**Table of ionisation energy, electron affinity and band gap for films with (0001) faces**

For 10 films with (0001) faces, the table gives the ionisation energy, electron affinity and band gap as calculated with PBE+D3(BJ) in CP2K. The structures were relaxed beforehand with PBEsol, a different method.

```
crystal        crystal structure             film  ionisation energy (eV)  electron affinity (eV)  band gap (eV)
GeSn(0001)                  R-3m  7.1 Å, H-capped                     4.7                    4.45          0.236
AlInTe3(0001)                R-3            6.5 Å                     5.1                    4.71          0.398
Ga3NO3(0001)              P6_3/m            7.8 Å                     5.3                    4.55          0.763
GaInO3(0001)                 R-3            4.7 Å                     5.3                    3.94          1.395
Al2O3(0001)                 R-3c            4.3 Å                     5.6                    2.17          3.446
Si3N4(0001)               P6_3/m            7.3 Å                     6.0                    4.03          1.948
Lu2O3(0001)                P-3m1           17.2 Å                     6.5                    2.72          3.779
In2S3(0001)                 R-3c            8.8 Å                     6.9                    5.12          1.832
Ga2O3(0001)                 R-3c            6.7 Å                     7.3                    4.14          3.139
SiO2(0001)                P3_221            5.5 Å                     8.3                    4.81          3.511
```

Ionisation energy and band gap mostly rise together: a higher ionisation energy usually means a larger band gap. Compare In2S3(0001) and Al2O3(0001): the ionisation energy of In2S3(0001) is higher (6.9 eV against 5.6 eV), but its band gap is smaller (1.832 eV against 3.446 eV).

The band gap ranges from 0.236 eV for GeSn(0001) to 3.779 eV for Lu2O3(0001). The 6 crystals that contain oxygen have a mean band gap of 2.672 eV, the others one of 1.103 eV.